Below are 10 crystals that contain vanadium with their density and density of states near the Fermi level. All values are calculated, with PBEsol in Quantum ESPRESSO.

| crystal | structure | density (g/cm³) | DOS within 0.2 eV of the Fermi level (states/eV per atom) |
|---|---|---|---|
| V2O5 | I4/mmm | 2.854 | 0.30 |
| VWO5 | I4mm | 4.535 | 0.31 |
| VMnAl2B2 | Amm2 | 4.881 | 0.43 |
| VH2 | fluorite | 4.872 | 0.45 |
| ZrHf2VN4 | P3m1 | 10.718 | 0.50 |
| VGaSe2 | R-3m | 5.837 | 0.54 |
| V3Se4 | C2/m | 6.525 | 0.55 |
| ZrVN2 | P-3m1 | 6.873 | 0.71 |
| VSn2 | P6_222 | 8.376 | 0.71 |
| V5CN4 | R-3m | 6.299 | 0.77 |

In most pairs of crystals, the one with the higher density also has the higher density of states near the Fermi level. The tendency does not hold for ZrHf2VN4 and V5CN4. The density of ZrHf2VN4 is higher (10.718 g/cm³ against 6.299 g/cm³), but its density of states near the Fermi level (0.50 states/eV per atom) is lower than that of V5CN4 (0.77 states/eV per atom). No crystal here has a density of states near the Fermi level above that of V5CN4 (0.77 states/eV per atom) or below that of V2O5 (0.30 states/eV per atom). Separating out the 3 crystals that contain nitrogen gives a mean density of states near the Fermi level of 0.66 states/eV per atom for them and 0.47 states/eV per atom for the rest.